## Calculated volume per atom and Debye temperature of crystals of three elements

All values of volume per atom and Debye temperature in the table refer to 14 crystals of three elements and were computed with VASP at the PBEsol level.

```
crystal                     volume per atom (Å³)  elastic Debye temperature (K)
Cs3KCl4 (Pm-3m)                             39.1                          149.1
BaMg2Bi2 (P-3m1)                            33.3                          198.2
KAuTe (P6_3/mmc)                            30.7                          169.6
CsCdCl3 (cubic perovskite)                  28.3                          216.9
Al2BiAs (P-4m2)                             27.1                          264.9
Rb4ClF3 (Pm-3m)                             26.4                          207.1
TaV2W (Heusler)                             14.7                          293.2
TaCoRu2 (P4/mmm)                            13.5                          444.8
Al4PN3 (P-43m)                              12.6                          747.0
ZrAlC2 (P4/mmm)                             11.5                          672.1
Ta3NbC4 (P4/mmm)                            11.0                          606.1
ScTaO4 (P2_1)                               10.8                          550.1
ZnSiO3 (R-3c)                               10.6                          466.4
Al2InN3 (Immm)                               9.8                          761.2
```

Of all entries, Cs3KCl4 shows the largest volume per atom, 39.1 Å³, and Al2InN3 the smallest, 9.8 Å³. The volume per atom tends to decrease as the Debye temperature increases, so that crystals whose Debye temperature is higher mostly show a smaller volume per atom. This trend does not hold for every pair, however. Of Al4PN3 and ZnSiO3, Al4PN3 has the higher Debye temperature (747.0 K against 466.4 K), yet its volume per atom (12.6 Å³) is larger than that of ZnSiO3 (10.6 Å³).